Crystals of space group P-6m2: net spin moment per atom and density

VASP calculations with PBE provided the net spin moment per atom and density of the 17 crystals of space group P-6m2 in the table.

| crystal | net moment per atom (μB) | density (g/cm³) |
|---|---|---|
| Ni5Pd | 0.6 | 9.4 |
| Mn2AsP | 1.2 | 6.2 |
| Cr3Fe3Pb2 | 0.9 | 10.0 |
| TiNi6SiGe5 | 0.1 | 7.7 |
| MgMn6AlGa2As3 | 1.0 | 6.6 |
| Mn6GaBi | 1.3 | 9.3 |
| TaMnFe4 | 1.7 | 10.0 |
| FeCo3 | 1.8 | 8.7 |
| MnIn2FeO6 | 0.9 | 6.0 |
| Mn3Al3Ir2 | 1.2 | 8.6 |
| Zn5Co3Ru2 | 0.3 | 8.9 |
| CoNi2Pd | 0.8 | 9.6 |
| NdGaGe | 1.2 | 7.0 |
| AlInFe2Cu2 | 0.8 | 7.5 |
| Co2PdRuGe2 | 0.3 | 9.7 |
| KYMn2O6 | 0.6 | 4.6 |
| TaMnZnAl9 | 0.1 | 4.6 |

In this table the density and the net spin moment per atom show no clear relation. The density of Ni5Pd (9.4 g/cm³) is close to that of Mn6GaBi (9.3 g/cm³). Their net spin moment per atom, however, differs clearly, at 0.6 μB and 1.3 μB.